**Calculated band gap and effective electron mass of crystals of space group Fmm2**

The table below lists the band gap and effective electron mass of 6 crystals of space group Fmm2, as calculated with PBE in CP2K. The crystal structures used in these calculations had previously been relaxed with r2SCAN.

\begin{tabular}{lrr}
\hline
crystal & band gap (eV) & electron mass (mₑ) \\
\hline
HfSi3O8 & 5.2 & 0.99 \\
ZrSi3O8 & 5.0 & 0.95 \\
Si3GeO8 & 4.9 & 0.72 \\
HfSi2SnO8 & 3.6 & 0.97 \\
Si3SnO8 & 3.6 & 0.87 \\
Rb3NaH4 & 2.7 & 0.52 \\
\hline
\end{tabular}

Of all the entries, HfSi3O8 shows the largest band gap (5.2 eV) and Rb3NaH4 the smallest (2.7 eV). As a rule, those crystals whose band gap is larger also have an effective electron mass that is larger. Not every crystal fits. Si3GeO8 has a larger band gap than HfSi2SnO8 (4.9 eV against 3.6 eV), but a smaller effective electron mass (0.72 mₑ against 0.97 mₑ).